### Calculated band gaps: crystals that contain scandium

For 8 crystals that contain scandium, we calculated the band gaps with G0W0@PBEsol, using VASP. The results are collected in the table. The crystal structures were relaxed beforehand with PBEsol, a different method from the one used for these calculations. The column with the mean atomic mass was not calculated in the simulations but taken from the formula of each crystal.

```
crystal,structure,band gap (eV),mean atomic mass (u)
NaScO2,R-3m,6.49,24.99
Sc2TiSiO7,Cm,6.48,25.26
ScGaO3,R3c,5.65,32.54
LaScO3,P3m1,5.45,46.37
LiScS2,R-3m,2.86,29.00
YScAl2N4,C2/m,1.76,30.48
ScCuS2,P3m1,1.75,43.16
ScPtSb,half-Heusler,0.80,120.60
```

Of all crystals in the table, NaScO2 has the largest band gap (6.49 eV), and ScPtSb has the smallest band gap (0.80 eV). If you compare the mean atomic mass and the band gap column, you will see that a higher mean atomic mass mostly goes with a smaller band gap. Not every pair fits. Take ScGaO3 (mean atomic mass 32.54 u, band gap 5.65 eV) and LiScS2 (mean atomic mass 29.00 u, band gap 2.86 eV): ScGaO3 has the higher mean atomic mass, yet its band gap is larger. A further exception appears when LaScO3 is compared with YScAl2N4. The mean atomic mass of LaScO3 is higher, at 46.37 u versus 30.48 u, while the band gap of LaScO3 is larger, at 5.45 eV versus 1.76 eV. Averaged over the 4 crystals that contain oxygen, the band gap comes to 6.02 eV. The other crystals average 1.79 eV.